### Data memo: electron affinity, minimum direct gap and ionisation energy of films that contain gallium

This table collects electron affinity, minimum direct gap and ionisation energy for 20 films that contain gallium, all obtained from PBEsol calculations in VASP 6.6.1. Structures: relaxed in advance with PBE, not with the method used for these values.

| crystal | crystal structure | film | electron affinity (eV) | minimum direct gap (eV) | ionisation energy (eV) |
|---|---|---|---|---|---|
| AlGaO3(100) | C2/m | 20.9 Å | 4.3 | 2.692 | 6.99 |
| LiGaSe2(11-20) | R3m | 4.1 Å | 3.7 | 2.576 | 6.30 |
| Sc2GaN3(10-10) | P-3m1 | 5.5 Å | 3.4 | 2.141 | 5.38 |
| GaBiO3(001) | C2/m | 20.7 Å | 3.3 | 1.815 | 5.09 |
| Ga2AsP(11-20) | P3m1 | 7.9 Å | 3.9 | 1.732 | 5.37 |
| Ga2S3(010) | Cc | 13.1 Å | 4.5 | 1.663 | 6.15 |
| AgGaS2(110) | I-42d | 8.2 Å | 4.4 | 1.626 | 5.99 |
| GaInSbAs(11-20) | P3m1 | 4.4 Å | 3.7 | 1.528 | 5.25 |
| Ga3AlAs4(010) | Cm | 8.1 Å | 3.9 | 1.490 | 5.30 |
| Al3Ga2As5(11-20) | R3m | 8.1 Å | 4.2 | 1.457 | 5.23 |
| Li2Ga2Se3S(11-20) | – | 8 Å, S at the surface | 4.4 | 1.357 | 5.78 |
| AlGaInAs3(010) | Imm2 | 4.2 Å | 4.0 | 1.314 | 5.26 |
| Al2GaIn2As5(010) | Cm | 8.4 Å | 4.0 | 1.196 | 5.14 |
| Ga4TeSe5(010) | – | 12 Å, Te at the surface | 4.1 | 1.178 | 5.25 |
| GaInTeSe(100) | C2 | 12.7 Å | 4.4 | 0.917 | 5.12 |
| GaInAs2(11-20) | R3m | 8.4 Å | 4.1 | 0.899 | 4.98 |
| AlGa2In3As3P3(10-10) | P31m | 18.5 Å | 4.1 | 0.643 | 4.79 |
| AlGa2As3(11-20) | P3m1 | 6.1 Å | 4.9 | 0.602 | 5.17 |
| Ga2BiSb(110) | I-42d | 8.9 Å | 4.1 | 0.429 | 4.32 |
| AlGa2SbAs2(11-20) | P3m1 | 6.3 Å | 4.8 | 0.407 | 5.04 |

Most crystals with a larger minimum direct gap also show a higher ionisation energy. GaBiO3(001) departs from the tendency relative to Li2Ga2Se3S(11-20): a larger minimum direct gap (1.815 eV against 1.357 eV) with a lower ionisation energy (5.09 eV against 5.78 eV). AlGaO3(100) has the largest minimum direct gap in the table, 2.692 eV, and AlGa2SbAs2(11-20) the smallest, 0.407 eV. Averaged over the 3 crystals that contain antimony, the minimum direct gap is 0.788 eV. Over the remaining crystals it is 1.488 eV.